Each of the 17 films with (11-20) faces in the table was calculated with vdW-DF-cx using SIESTA, and the columns give their work function and density of states near the Fermi level. The geometries entering these calculations come from an earlier relaxation with PBEsol.

\begin{tabular}{lrrrr}
\hline
crystal & crystal structure & film & work function (eV) & DOS within 0.2 eV of the Fermi level (states/eV per atom) \\
\hline
AlCu(11-20) & WC type & 9.7 Å & 3.959 & 0.3 \\
HfTiCN(11-20) & R3m & 4.7 Å & 3.254 & 0.4 \\
InAg(11-20) & WC type & 11.1 Å & 3.889 & 0.4 \\
CrAgTeSe(11-20) & R3m & 8.6 Å & 5.147 & 0.4 \\
Al3Ni(11-20) & R-3m & 5.6 Å & 4.124 & 0.5 \\
TiNiSi4(11-20) & R-3m & 3.6 Å & 4.148 & 0.5 \\
Ta6SiAs2P3(11-20) & – & 10 Å, Si at the surface & 4.190 & 0.5 \\
TaNb3C4(11-20) & R-3m & 7.9 Å & 3.786 & 0.5 \\
ZrHfN2(11-20) & P-6m2 & 7.9 Å & 3.306 & 0.5 \\
Ta2AsP(11-20) & – & 10 Å, As at the surface & 4.206 & 0.5 \\
ZrTiN2(11-20) & P-6m2 & 7.6 Å & 3.087 & 0.5 \\
HfWN2(11-20) & P-6m2 & 5.8 Å & 3.831 & 0.7 \\
Ti2SeS(11-20) & P-6m2 & 9.8 Å & 3.590 & 0.8 \\
TiNb4AlC2(11-20) & P-6m2 & 4.6 Å & 3.381 & 0.8 \\
CoRh(11-20) & WC type & 5.2 Å & 4.360 & 1.6 \\
CoNiRu(11-20) & P3m1 & 3.8 Å & 4.101 & 1.6 \\
NiPt(11-20) & WC type & 6.7 Å & 4.879 & 1.7 \\
\hline
\end{tabular}

The work function ranges from 3.087 eV for ZrTiN2(11-20) to 5.147 eV for CrAgTeSe(11-20). Between the work function and the density of states near the Fermi level there is no clear relation in this table. TiNiSi4(11-20) and CoNiRu(11-20) have nearly the same work function (4.148 eV and 4.101 eV), but clearly different values of density of states near the Fermi level, 0.5 states/eV per atom and 1.6 states/eV per atom. Among the entries, 4 crystals contain nitrogen. Their work function averages 3.369 eV, while the others average 4.135 eV.